Below are 6 crystals that contain molybdenum with their maximum atomic spin moments, as calculated in FLEUR with PW91. Before these calculations, all structures were relaxed with PBE. Unlike the other columns, the mean atomic mass needs no calculation beyond the formula.

| crystal | structure | max. spin moment of an atom (μB) | mean atomic mass (u) |
|---|---|---|---|
| IrMoO4 | Cmmm | 0.8 | 58.7 |
| CoIrMo6 | Pm-3 | 1.1 | 103.4 |
| ZrMnOsMo | I-4m2 | 1.4 | 108.1 |
| FeCoMo4B4 | P4/m | 1.8 | 54.2 |
| Fe5Mo3 | Im-3m | 2.4 | 70.9 |
| FeNi2Mo | P4/mmm | 2.7 | 67.3 |

Sorting by mean atomic mass does not bring the maximum atomic spin moment into any recognisable order. FeNi2Mo comes out with the largest maximum atomic spin moment, at 2.7 μB, while IrMoO4 has the smallest maximum atomic spin moment, at 0.8 μB. The mean maximum atomic spin moment is 2.3 μB for the 3 crystals that contain iron and 1.1 μB for all other crystals in the table.